The bulk modulus, mean nearest-neighbour distance and longitudinal speed of sound of crystals that contain zinc from calculation

This table holds calculated bulk modulus, mean nearest-neighbour distance and longitudinal speed of sound for 13 crystals that contain zinc. The calculations used MACE-MPA-0 and were run in MACE.

| crystal | bulk modulus (GPa) | mean nearest-neighbour distance (Å) | longitudinal speed of sound (km/s) |
|---|---|---|---|
| ZrZnB2O6 (R-3) | 136 | 1.540 | 7.03 |
| Mg2Zn5O7 (R3m) | 126 | 1.999 | 6.28 |
| CaZn6O7 (Imm2) | 115 | 2.021 | 5.68 |
| Zn3CdO4 (P-43m) | 116 | 2.040 | 5.27 |
| MgZn2CoF8 (P-1) | 95 | 2.042 | 5.98 |
| Zn2CdSnO4 (Pm) | 68 | 2.061 | 3.75 |
| MgZnCd2O4 (P-4m2) | 102 | 2.064 | 5.08 |
| ZnAg2SnO4 (C2/m) | 106 | 2.108 | 4.73 |
| Zn2SeS (P-4m2) | 63 | 2.404 | 4.68 |
| ZnCdHgS3 (P3m1) | 54 | 2.466 | 3.81 |
| Zn3Ni12Ge (Im-3m) | 164 | 2.524 | 5.34 |
| ZnInNiBi (P3m1) | 57 | 2.593 | 3.20 |
| MgZnCdTeSe2 (Cmc2_1) | 44 | 2.597 | 3.81 |

The largest mean nearest-neighbour distance in the table belongs to MgZnCdTeSe2 (2.597 Å), the smallest to ZrZnB2O6 (1.540 Å). The mean nearest-neighbour distance and the longitudinal speed of sound tend to move in opposite directions in this set. Against this trend, Zn3Ni12Ge has a longitudinal speed of sound of 5.34 km/s, which is higher than the 3.75 km/s of Zn2CdSnO4, although its mean nearest-neighbour distance of 2.524 Å is larger than the 2.061 Å of Zn2CdSnO4. A pair with almost equal mean nearest-neighbour distance is MgZn2CoF8 and Zn2CdSnO4, at 2.042 Å and 2.061 Å. Their longitudinal speed of sound differs clearly, at 5.98 km/s and 3.75 km/s.